Crystals of space group P3m1 and their minimum direct gaps

The minimum direct gaps of 19 crystals of space group P3m1 were computed with GLLB-SC in GPAW 26.7.0. The table collects the results. Structural relaxation had been done with PBE+D3(BJ) before these calculations. The column for mean atomic mass is derived from the formula alone. These calculations do not show whether all of these crystals can be made. Some exist only on paper.

```
crystal     minimum direct gap (eV)  mean atomic mass (u)
TiSnSe2S2                       0.8                 64.77
Zr3TiSe4S4                      0.8                 63.81
W3SnSeS7                        1.1                 81.14
CuBiSbCl                        1.2                107.43
WSeS                            1.3                 98.29
W3MoSe4S4                       1.3                 90.97
W4TeSe7                         1.4                117.98
W4Se3S5                         1.5                 94.38
WMoTe2S2                        1.5                 99.85
HfSn3Se6S2                      1.6                 89.38
W2Mo2TeSe7                      1.6                103.33
Hf2Se3S                         2.0                104.33
ZrSnSe2S2                       2.0                 72.00
HfSnSe2S2                       2.0                 86.54
ZrSeS                           2.1                 67.42
Hf3Se2S4                        2.2                 91.29
SnNCl                           2.2                 56.06
Ga4SeS3                         2.3                 56.76
PbI2                            3.7                153.67
```

Across the table, the mean atomic mass does not predict the minimum direct gap in any clear way.